Here we give the shear modulus and maximum zone-centre phonon frequency without LO shift for 7 crystals of space group R3m. These are calculated values, obtained with r2SCAN+D3(BJ) in the unnamed code.

```
crystal,shear modulus (GPa),"max. phonon at Γ, no LO shift (cm⁻¹)"
In2TeSe,14.06,213.70
InSbTeSe2,16.14,196.70
GaSe,19.69,310.39
ScSbTeSe2,25.12,259.37
Al2AsP,48.42,454.57
ZnGaIn3CdO8,56.20,663.00
Sc3ZnGaCdO8,63.67,684.54
```

Sorting the table by shear modulus shows the maximum zone-centre phonon frequency without LO shift mostly increasing along with it. The rule does not hold for every pair. Although InSbTeSe2 has the higher shear modulus (16.14 GPa, compared with 14.06 GPa for In2TeSe), its maximum zone-centre phonon frequency without LO shift of 196.70 cm⁻¹ is lower than the 213.70 cm⁻¹ of In2TeSe. Among the crystals that contain selenium, 4 in number, the mean maximum zone-centre phonon frequency without LO shift is 245.04 cm⁻¹, against 600.70 cm⁻¹ among the others.

It should be kept in mind that such calculations cannot tell us whether every one of these crystals can actually be made. Some are known only on paper.